**Chlorine vacancies, calculated maximum atomic spin moment, outward shift of the neighbours and maximum shift of a host atom**

For 10 chlorine vacancies, the table gives the maximum atomic spin moment, outward shift of the neighbours and maximum shift of a host atom, as calculated with PBEsol in VASP.

| crystal | crystal structure | defect | max. spin moment of an atom (μB) | mean outward shift of neighbours (Å) | max. shift of a host atom (Å) |
|---|---|---|---|---|---|
| CsMnCl3 | R3m | Cl vacancy (site 1 of 3), cell of 29 atoms | 4.33 | 0.276 | 0.33 |
| K2PtCl6 | Fm-3m | Cl vacancy, cell of 35 atoms | 0.47 | -0.080 | 0.21 |
| CuPb2H4Cl2O4 | P4mm | Cl vacancy (4-fold site), cell of 25 atoms | 0.37 | -0.037 | 0.11 |
| Cs2Ge2Br3Cl3 | Cm | Cl vacancy (1-fold site), cell of 29 atoms | 0.28 | -0.574 | 0.58 |
| MgCdCl4 | – | Cl vacancy (next to 1 Cd and 2 Mg), sheet, cell of 23 atoms | 0.24 | 0.003 | 0.51 |
| Sc2BiClO4 | P4/mmm | Cl vacancy, cell of 31 atoms | 0.17 | 0.001 | 0.02 |
| CdCl2 | – | Cl vacancy, sheet, cell of 35 atoms | 0.07 | -0.055 | 0.15 |
| Ca2AsCl | P3m1 | Cl vacancy, cell of 35 atoms | 0.03 | 0.020 | 0.07 |
| Sr2NCl | R-3m | Cl vacancy, +1% biaxial strain in the (0001) plane, cell of 27 atoms | 0.02 | -0.005 | 0.01 |
| LiCl | Immm | Cl vacancy, −2% biaxial strain in the (110) plane, cell of 31 atoms | 0.01 | -0.035 | 0.05 |

- Maximum atomic spin moment and maximum shift of a host atom mostly rise together: a larger maximum atomic spin moment usually means a larger maximum shift of a host atom.
- This does not hold for the Cl vacancy in CsMnCl3 and the Cl vacancy in Cs2Ge2Br3Cl3. The maximum atomic spin moment of the Cl vacancy in CsMnCl3, 4.33 μB, exceeds the 0.28 μB of the Cl vacancy in Cs2Ge2Br3Cl3, but the maximum shift of a host atom of the Cl vacancy in CsMnCl3 is smaller: 0.33 Å against 0.58 Å.
- Of all entries, the Cl vacancy in CsMnCl3 has the largest maximum atomic spin moment and the Cl vacancy in LiCl the smallest: 4.33 μB and 0.01 μB.